Table of Debye temperature, longitudinal speed of sound and Young's modulus for crystals of space group C2/m that contain sulfur

All 13 crystals of space group C2/m that contain sulfur in the table were calculated in VASP with PBEsol, and the Debye temperature, longitudinal speed of sound and Young's modulus given are the resulting values.

| crystal | elastic Debye temperature (K) | longitudinal speed of sound (km/s) | Young's modulus (GPa) |
|---|---|---|---|
| KHgS | 154 | 2.85 | 28.4 |
| MgS2 | 279 | 5.68 | 34.5 |
| Sr6Si2SO | 245 | 4.26 | 48.4 |
| BaSn2PbS4 | 238 | 3.88 | 65.3 |
| Sr2Sb2S3O2 | 283 | 4.24 | 67.5 |
| Na3YIn2S6 | 333 | 4.85 | 73.6 |
| Li2LuBiS4 | 285 | 4.04 | 75.1 |
| CdPbS2 | 238 | 3.89 | 75.7 |
| Na3ScIn2S6 | 352 | 5.07 | 77.1 |
| NaLi2Y3S6 | 373 | 5.28 | 79.4 |
| Na3Lu2YS6 | 324 | 4.60 | 82.5 |
| Sr2PtSO6 | 334 | 4.43 | 89.4 |
| La4SeSO4 | 357 | 5.30 | 133.8 |

Of all the entries, MgS2 comes out with the highest longitudinal speed of sound (5.68 km/s) and KHgS with the lowest longitudinal speed of sound (2.85 km/s). The Debye temperature and the longitudinal speed of sound go roughly together in this table, in that a higher Debye temperature usually comes with a higher longitudinal speed of sound. Comparing Sr2PtSO6 and MgS2 shows an exception. The Debye temperature is higher for Sr2PtSO6 (334 K) than for MgS2 (279 K). The longitudinal speed of sound, however, is lower for Sr2PtSO6 (4.43 km/s) than for MgS2 (5.68 km/s). The Debye temperature of MgS2 and of Sr2Sb2S3O2 is nearly identical, at 279 K and 283 K, yet the longitudinal speed of sound is 5.68 km/s for MgS2 and 4.24 km/s for Sr2Sb2S3O2. Averaged over the 4 entries that contain sodium, the longitudinal speed of sound comes to 4.95 km/s, against 4.29 km/s for the remaining crystals.